For 11 crystals that contain tin, the table gives band gaps as calculated with LDA in GPAW 26.7.0 with local orbitals. The crystal structures were relaxed beforehand with another method, r2SCAN+rVV10. The mean atomic mass needs no calculation of the crystal, since the formula fixes it.

| crystal | structure | band gap (eV) | mean atomic mass (u) |
|---|---|---|---|
| SnPS3 | R-3 | 1.408 | 49.2 |
| Si3Ge2Sn3C4 | P3m1 | 0.000 | 52.8 |
| Ge2SnC | P3m1 | 0.000 | 69.0 |
| Mo3Ge2Sn3C4 | P3m1 | 0.000 | 69.8 |
| ReSnS4 | P2/m | 0.000 | 72.2 |
| GeSn3Se4 | Cmc2_1 | 0.665 | 93.1 |
| SnICl | Pnma | 2.289 | 93.7 |
| Ge2Sn3Pb3C4 | P3m1 | 0.000 | 97.6 |
| Sn4TeSe2S | Pm | 0.508 | 99.1 |
| Sn3Sb6Te7Se5 | P1 | 0.238 | 113.1 |
| SnSb2Te4 | C2/m | 0.228 | 124.7 |

The mean atomic mass hardly separates GeSn3Se4 (93.1 u) from SnICl (93.7 u). Their band gap, however, does: 0.665 eV for GeSn3Se4 and 2.289 eV for SnICl. No clear link between the mean atomic mass and the band gap can be seen here. On average, the band gap is 0.000 eV for the 4 crystals that contain carbon and 0.762 eV for the others.